# Computed band gaps of selected crystals of space group Pm

The table below lists the band gaps of 8 crystals of space group Pm, calculated with r2SCAN in VASP. All structures used here had first been relaxed with PBEsol. The mean atomic mass is included for comparison. It follows from the formula and was not calculated.

| crystal | band gap (eV) | mean atomic mass (u) |
|---|---|---|
| Al3GaInSb5 | 0.7 | 87.43 |
| InAg9AuSb | 0.0 | 117.03 |
| NbVRu2O8 | 0.0 | 39.50 |
| Cs2Ag4IBrCl4 | 2.6 | 87.16 |
| Al2Ga2Sb3P | 0.0 | 73.71 |
| Ni6PtIrSi8 | 0.0 | 60.26 |
| LiScNbAlO6 | 4.2 | 26.78 |
| Ag3AuHg4Te4I4 | 1.2 | 146.31 |

No clear connection between the mean atomic mass and the band gap can be seen among these crystals. For the 3 crystals in the table that contain antimony, the mean band gap comes to 0.2 eV. The remaining crystals have a mean of 1.6 eV. Al3GaInSb5 and Cs2Ag4IBrCl4 have nearly the same mean atomic mass, 87.43 u and 87.16 u, but clearly different band gaps, 0.7 eV and 2.6 eV.